For 11 films with (0001) faces, the work function, surface energy and mean nearest-neighbour distance given here were calculated with r2SCAN, using the unnamed code.

| crystal | crystal structure | film | work function (eV) | surface energy (J/m²) | mean nearest-neighbour distance (Å) |
|---|---|---|---|---|---|
| Sr3MnN3(0001) | P6_3/m | 5.2 Å | 2.564 | 0.689 | 2.08 |
| Ga3Pt2(0001) | P-3m1 | 5.3 Å | 4.686 | 1.100 | 2.58 |
| Cu2Sn3(0001) | P6_3/mmc | 12.6 Å | 4.308 | 0.663 | 2.63 |
| InAuSn(0001) | R-3m | 22.9 Å | 4.322 | 0.420 | 2.85 |
| InMo3Te3(0001) | P6_3/m | 11.5 Å | 4.697 | 0.813 | 2.79 |
| Cu3Sn(0001) | P6_3/mmc | 4.3 Å | 4.460 | 1.045 | 2.58 |
| Na3Bi(0001) | P6_3/mmc | 5.6 Å | 3.617 | 0.356 | 3.28 |
| Ni3S2(0001) | R32 | 9.5 Å | 5.348 | 1.445 | 2.21 |
| Cu(0001) | hcp | 8.2 Å | 4.832 | 1.564 | 2.51 |
| PaPt3(0001) | P6_3/mmc | 5.0 Å | 4.768 | 1.419 | 2.84 |
| Mg3Sn(0001) | P6_3/mmc | 10.3 Å | 3.666 | 0.517 | 3.10 |

Taken as a whole, the table shows a tendency for the surface energy to be lower in crystals whose mean nearest-neighbour distance is larger. PaPt3(0001) goes against this trend. Its mean nearest-neighbour distance is larger than that of Sr3MnN3(0001), 2.84 Å against 2.08 Å. Yet its surface energy is higher, 1.419 J/m² against 0.689 J/m². Of all entries, Sr3MnN3(0001) has the smallest mean nearest-neighbour distance at 2.08 Å, and Na3Bi(0001) the largest at 3.28 Å.